**Values of Fermi velocity, formation energy and density for crystals that contain calcium**

The following table covers 7 crystals that contain calcium. It shows their calculated Fermi velocity, formation energy and density, obtained with PBE+D3(BJ) in CP2K.

| crystal | mean Fermi velocity (×10⁵ m/s) | formation energy (eV/atom) | density (g/cm³) |
|---|---|---|---|
| CaTe3 (P4/mmm) | 15.5 | -0.78 | 5.524 |
| CaSe3 (Pmm2) | 13.0 | -0.90 | 4.527 |
| CaO3 (Pmm2) | 6.0 | -1.00 | 3.327 |
| CaS3 (Pmm2) | 13.4 | -1.02 | 2.714 |
| CaSi (Cmcm) | 3.8 | -0.59 | 2.484 |
| CaSi (rock salt) | 3.1 | 0.21 | 2.110 |
| CaSi (zinc blende) | 1.3 | 0.88 | 1.485 |

Sorting the rows by density reveals a pattern. Crystals whose density is higher tend to have a Fermi velocity that is higher, though not in every case. Not every pair fits. Compare CaSe3 (density 4.527 g/cm³, Fermi velocity 13.0 ×10⁵ m/s) with CaS3 (density 2.714 g/cm³, Fermi velocity 13.4 ×10⁵ m/s). The density is higher for CaSe3, and yet the Fermi velocity is lower.